Listed in the table are the density of states near the Fermi level and formation energy of 13 crystals of space group P4/mmm, computed with PBEsol using the GPAW code. The mean atomic mass was not obtained from the calculations but simply worked out from each formula.

<table>
<tr><th>crystal</th><th>DOS within 0.2 eV of the Fermi level (states/eV per atom)</th><th>formation energy (eV/atom)</th><th>mean atomic mass (u)</th></tr>
<tr><td>ScVCu2</td><td>1.00</td><td>0.0490</td><td>55.75</td></tr>
<tr><td>Pt7Rh</td><td>1.08</td><td>0.0330</td><td>183.56</td></tr>
<tr><td>Co2NiPt</td><td>1.03</td><td>-0.0516</td><td>92.91</td></tr>
<tr><td>V2MnNi</td><td>1.29</td><td>-0.1475</td><td>53.88</td></tr>
<tr><td>HfMoC2</td><td>0.40</td><td>-0.4314</td><td>74.62</td></tr>
<tr><td>TiCo2Ir</td><td>1.09</td><td>-0.4502</td><td>89.49</td></tr>
<tr><td>CoSi</td><td>0.55</td><td>-0.5089</td><td>43.51</td></tr>
<tr><td>Ti6AlGaC2</td><td>0.60</td><td>-0.6587</td><td>40.79</td></tr>
<tr><td>Mg2CdSnSe4</td><td>0.11</td><td>-0.8126</td><td>74.45</td></tr>
<tr><td>TaPb2BiO6</td><td>0.20</td><td>-1.5152</td><td>90.03</td></tr>
<tr><td>TiNbSn2O6</td><td>0.27</td><td>-2.1407</td><td>47.42</td></tr>
<tr><td>La2NiRuO6</td><td>0.51</td><td>-2.1686</td><td>53.36</td></tr>
<tr><td>Sc2AlRuO6</td><td>0.53</td><td>-2.1722</td><td>31.40</td></tr>
</table>

V2MnNi stands out with the highest density of states near the Fermi level in the table (1.29 states/eV per atom), while the lowest density of states near the Fermi level belongs to Mg2CdSnSe4 (0.11 states/eV per atom). If you sort the table by density of states near the Fermi level, you will find that a higher density of states near the Fermi level generally means a higher formation energy.

Sc2AlRuO6 and Mg2CdSnSe4 are an example that does not fit. Although the density of states near the Fermi level of Sc2AlRuO6 is higher (0.53 states/eV per atom, versus 0.11 states/eV per atom for Mg2CdSnSe4), its formation energy is lower (-2.1722 eV/atom, versus -0.8126 eV/atom). The 4 crystals that contain oxygen have a mean density of states near the Fermi level of 0.38 states/eV per atom, while the rest average 0.79 states/eV per atom.